In this exercise we work with 6 crystals of space group Pnma, whose Young's modulus, longitudinal speed of sound and Poisson's ratio were computed at the PBEsol level in GPAW. Unlike the other columns, the mean atomic mass comes from the chemical formula, not from the calculations.

```
crystal  Young's modulus (GPa)  mean atomic mass (u)  longitudinal speed of sound (km/s)  Poisson's ratio
NaMgF3                     108                  20.9                                 6.5           0.2557
SrH2                        64                  29.9                                 4.7           0.2387
TiCu                       125                  55.7                                 5.5           0.3464
SnS                         59                  75.4                                 3.6           0.2361
BaH2                        44                  46.4                                 3.6           0.2822
Li2S                        62                  15.3                                 6.6           0.2631
```

Longitudinal speed of sound and mean atomic mass tend to move in opposite directions here, a higher longitudinal speed of sound mostly coming with a lower mean atomic mass. Against the tendency, TiCu combines a higher longitudinal speed of sound than SrH2 (5.5 km/s against 4.7 km/s) with a mean atomic mass that is higher (55.7 u against 29.9 u).